Calculated values of outward shift of the neighbours and defect formation energy for 10 tantalum vacancies in crystals that contain nitrogen are given below. All runs used PBE in VASP 6.6.1.

```
crystal    crystal structure                                                                  defect  mean outward shift of neighbours (Å)  defect formation energy (eV)
TaNbVN3                 P3m1                                            Ta vacancy, cell of 23 atoms                                  0.07                          3.54
TaNbCN                   R3m                                            Ta vacancy, cell of 27 atoms                                  0.06                          1.89
TaMo3N4                P-3m1                                            Ta vacancy, cell of 31 atoms                                  0.02                          0.62
TiTaCN                   R3m                                            Ta vacancy, cell of 27 atoms                                  0.05                          2.72
Ta2Nb2CN3               P3m1                              Ta vacancy (next to 6 N), cell of 31 atoms                                  0.09                          3.44
TaMoN2                 P-3m1                                            Ta vacancy, cell of 35 atoms                                  0.02                          1.28
TaNb2N3                P-6m2                                            Ta vacancy, cell of 23 atoms                                  0.08                          3.61
TaRuN                 P4/nmm                                            Ta vacancy, cell of 23 atoms                                  0.07                          1.01
Ta2N                   P-31m                                            Ta vacancy, cell of 26 atoms                                  0.04                          1.08
TaNbN2                 P-3m1  Ta vacancy, +1.2% biaxial strain in the (0001) plane, cell of 31 atoms                                  0.05                          1.24
```

Crystals with a larger outward shift of the neighbours mostly had a higher defect formation energy as well. The Ta vacancy in TaRuN and the Ta vacancy in TiTaCN were one exception. Although the Ta vacancy in TaRuN had the larger outward shift of the neighbours (0.07 Å, against 0.05 Å for the Ta vacancy in TiTaCN), its defect formation energy of 1.01 eV was lower than the 2.72 eV of the Ta vacancy in TiTaCN. The 5 crystals that contain niobium had a mean defect formation energy of 2.74 eV. The others had a mean of 1.34 eV. The highest defect formation energy in the table was found for the Ta vacancy in TaNb2N3, at 3.61 eV. The lowest defect formation energy was that of the Ta vacancy in TaMo3N4, at 0.62 eV.

Neutral defects only. Energies are for atoms exchanged with the pure elements.